Minimum direct gaps of crystals that contain germanium

Using VASP 6.6.1 and PBE, the minimum direct gaps were calculated for 15 crystals that contain germanium. The results are tabulated below. The crystal structures used here had previously been relaxed with r2SCAN. Of the quantities listed, the mean atomic mass is the one determined by the formula and not by the calculations.

| crystal | structure | minimum direct gap (eV) | mean atomic mass (u) |
|---|---|---|---|
| Si3Ge2Sn | P3m1 | 0.221 | 58.04 |
| SiGe | P6_3mc | 0.332 | 50.36 |
| Ge3SnTe4 | C2/m | 0.333 | 105.88 |
| Si3Ge5 | Pm | 0.371 | 55.93 |
| Ge4SnTe4Se | Cm | 0.510 | 99.86 |
| SiGe | P-6m2 | 0.517 | 50.36 |
| Si2Ge2Sn | Cm | 0.550 | 64.03 |
| Si3Ge11 | Cm | 0.674 | 63.08 |
| Si15Ge | Amm2 | 0.683 | 30.87 |
| SiGe2 | C2/m | 1.070 | 57.78 |
| Zr3GeO8 | Pmmm | 1.179 | 39.52 |
| Si7Ge | R3m | 1.314 | 33.65 |
| GeO2 | rutile | 1.821 | 34.88 |
| Li4Cd2GeSnS8 | Pm | 2.182 | 43.77 |
| Si3GeO8 | C2 | 4.909 | 23.74 |

- Of all entries, Si3GeO8 shows the largest minimum direct gap (4.909 eV). At the other end stands Si3Ge2Sn, with 0.221 eV.
- There is a general tendency for the minimum direct gap to decrease as the mean atomic mass increases, with some departures from it.
- A case that does not fit is the comparison of Si2Ge2Sn (mean atomic mass 64.03 u, minimum direct gap 0.550 eV) with SiGe (P6_3mc) (mean atomic mass 50.36 u, minimum direct gap 0.332 eV), where the higher mean atomic mass is accompanied by a larger minimum direct gap.
- The 3 crystals that contain oxygen have a mean minimum direct gap of 2.636 eV, compared with 0.730 eV for the others.